Survey of minimum direct gaps in crystals of three elements

This table brings together the minimum direct gaps of 10 crystals of three elements. The numbers come from calculations with WC in FLEUR. All calculations start from structures relaxed earlier with rVV10. The mean atomic mass listed for each crystal is fixed by its formula and is not an outcome of the calculations.

| crystal | structure | mean atomic mass (u) | minimum direct gap (eV) |
|---|---|---|---|
| W3MoTe8 | P-6m2 | 139.02 | 0.79 |
| WMoTe4 | P-6m2 | 131.70 | 0.83 |
| Ge2Sb2Te5 | P-3m1 | 114.09 | 0.33 |
| CdGe2I6 | P-3m1 | 113.23 | 1.90 |
| W3MoSe8 | P-6m2 | 106.60 | 1.14 |
| Sc2Ge2Te5 | P-3m1 | 97.02 | 0.84 |
| CdGe2Br6 | P-3m1 | 81.90 | 2.11 |
| CdSnO2 | P4mm | 65.78 | 1.21 |
| Ge2SeS | Pmn2_1 | 64.07 | 1.09 |
| CdGe2Cl6 | P-3m1 | 52.26 | 2.63 |

Among these crystals, CdGe2Cl6 has the largest minimum direct gap, at 2.63 eV, while Ge2Sb2Te5 has the smallest minimum direct gap, at 0.33 eV. Sorting the table by mean atomic mass shows that the minimum direct gap mostly goes the other way, so a higher mean atomic mass tends to go with a smaller minimum direct gap.

An exception to this trend shows up with CdGe2I6 and Ge2SeS. Although CdGe2I6 has the higher mean atomic mass of the two (113.23 u against 64.07 u), its minimum direct gap is larger, at 1.90 eV against 1.09 eV. Splitting the table helps here: crystals that contain cadmium (4 of them) average 1.96 eV in minimum direct gap, the remaining ones 0.84 eV.